Each row of the table below is one of 11 crystals that contain cobalt. The columns give the formation energy, minimum optical phonon frequency and Debye temperature, which we calculated with SevenNet-l3i5 in SevenNet 0.13.0.

```
crystal      structure  formation energy (eV/atom)  min. optical phonon at Γ (cm⁻¹)  elastic Debye temperature (K)
Al4CoNiRu2      I4/mmm                       -0.67                              120                            428
Al2CoNi             Cm                       -0.60                              158                            479
Ta2Al3Co          R-3m                       -0.44                               70                            387
AlCo4Ge          P-6m2                       -0.23                             -108                            409
Fe6Co2NiPt3       Amm2                       -0.19                               34                            325
ZrNb2Co7Mo3        R3m                       -0.18                               82                            378
Ga2FeCo           P2_1                       -0.17                               64                            261
FeCo2Ni           P2/m                       -0.02                               87                            418
CoCu              R-3m                        0.12                              120                            417
CoNiRu2           Pmmm                        0.16                               34                            417
InCoAu2Bi         P3m1                        0.17                               33                            103
```

Of all the crystals, Al2CoNi had the highest minimum optical phonon frequency (158 cm⁻¹), while AlCo4Ge had the lowest (-108 cm⁻¹). The minimum optical phonon frequency and the Debye temperature tended to move together. Crystals whose minimum optical phonon frequency was higher mostly had a Debye temperature that was higher. The trend did not hold for every pair. Ga2FeCo had the higher minimum optical phonon frequency (64 cm⁻¹ against -108 cm⁻¹), yet its Debye temperature (261 K) was lower than that of AlCo4Ge (409 K). When we read the phonon table, we treated every negative frequency as an imaginary one. An imaginary frequency indicated that the structure was not stable in this form. It is worth keeping in mind that these calculations said nothing about whether every crystal here can be made. Some are known only on paper.